The table brings together 9 films with (110) faces and their electron affinity, ionisation energy and band gap, every figure the result of a calculation with HSE06@PBE, run in GPAW. Before any of these values were calculated, the structures were relaxed using r2SCAN.

| crystal | crystal structure | film | electron affinity (eV) | ionisation energy (eV) | band gap (eV) |
|---|---|---|---|---|---|
| Cs2SiF6(110) | Fm-3m | 9.4 Å | 1.2 | 9.6 | 8.4 |
| SrCl2(110) | fluorite | 12.2 Å | 1.3 | 7.1 | 5.8 |
| ZrO2(110) | I4_1/amd | 4.2 Å | 1.8 | 6.5 | 4.7 |
| HfO2(110) | I4_1/amd | 8.4 Å | 2.1 | 7.6 | 5.5 |
| Ba2MgSO6(110) | Fm-3m | 5.5 Å | 2.8 | 5.9 | 3.1 |
| MgSe(110) | zinc blende | 10.5 Å | 3.1 | 6.8 | 3.6 |
| Sr2HfSiO6(110) | Fm-3m | 10.9 Å | 3.4 | 6.3 | 2.9 |
| ZnSe(110) | zinc blende | 12.0 Å | 3.7 | 6.3 | 2.7 |
| AlAs(110) | zinc blende | 12.0 Å | 4.0 | 5.7 | 1.7 |

The electron affinity and the band gap pull in opposite directions for most of these crystals, a larger electron affinity generally coming with a smaller band gap. The trend is not without exceptions. The electron affinity of HfO2(110) is larger than that of ZrO2(110), 2.1 eV compared with 1.8 eV, but the band gap of HfO2(110) is larger: 5.5 eV against 4.7 eV. AlAs(110) has the largest electron affinity in the table, 4.0 eV, and Cs2SiF6(110) the smallest electron affinity, 1.2 eV.